What follows is a set of 12 crystals that contain tin, with the Debye temperature and density of each worked out by calculation with r2SCAN in the unnamed plane-wave code.

```
crystal     structure  elastic Debye temperature (K)  density (g/cm³)
V6SiSn           Pm-3                            387            6.751
SnSe         P4_2/mmc                            123            5.432
AgPdSn2         P-3m1                            193            8.704
Ti3SnC          Pm-3m                            268            6.020
Si2Ge4SnPb         Cm                            312            5.518
Zr2GeSnO8       I-42m                            518            6.361
Ni2CuSn3         R-3c                            307            8.522
Sn4Se3S5          R3m                            268            4.821
SnPb3Te4         Cmmm                            193            7.577
Ge3Sn5          P-43m                            253            5.538
GeSn2C          P-4m2                            327            6.113
Si9Ge2Sn           Cm                            509            3.308
```

The Debye temperature spans the range from 123 K for SnSe to 518 K for Zr2GeSnO8. In this table, the density does not rise or fall in any consistent way with the Debye temperature.